Computed minimum direct gap and ionisation energy for a set of films with (010) faces

The following table reports the minimum direct gap and ionisation energy of 11 films with (010) faces. All values were computed at the PBEsol level with VASP 6.6.1. The crystal structures had previously been relaxed with PBE.

| crystal | crystal structure | film | minimum direct gap (eV) | ionisation energy (eV) |
|---|---|---|---|---|
| CaMgF4(010) | Cmmm | 7.1 Å | 6.0 | 8.55 |
| YTaO4(010) | P2/c | 16.6 Å | 4.2 | 7.56 |
| Si2N2O(010) | Cmc2_1 | 8.3 Å | 3.0 | 6.60 |
| NaAlO2(010) | Pna2_1 | 3.5 Å | 2.6 | 5.36 |
| SiGeN2O(010) | Cc | 5.7 Å | 2.0 | 6.40 |
| MgZn2O3(010) | – | 15 Å, Zn at the surface | 1.5 | 6.16 |
| AlGaInAs3(010) | Imm2 | 8.3 Å | 1.1 | 5.04 |
| Si3Ge3SnC(010) | Cm | 3.8 Å | 0.8 | 4.95 |
| CdSb(010) | Pbca | 8.4 Å | 0.8 | 4.52 |
| AgBiS(010) | Pnma | 6.6 Å | 0.7 | 4.87 |
| BaPSe3(010) | P2_1/c | 8.1 Å | 0.2 | 4.36 |

- Among the crystals considered, CaMgF4(010) has the highest ionisation energy (8.55 eV) and BaPSe3(010) the lowest (4.36 eV).
- In general, a larger minimum direct gap is accompanied by a higher ionisation energy.
- One departure from the trend involves NaAlO2(010) and SiGeN2O(010): NaAlO2(010) has the larger minimum direct gap of the two (2.6 eV versus 2.0 eV) but the lower ionisation energy (5.36 eV versus 6.40 eV).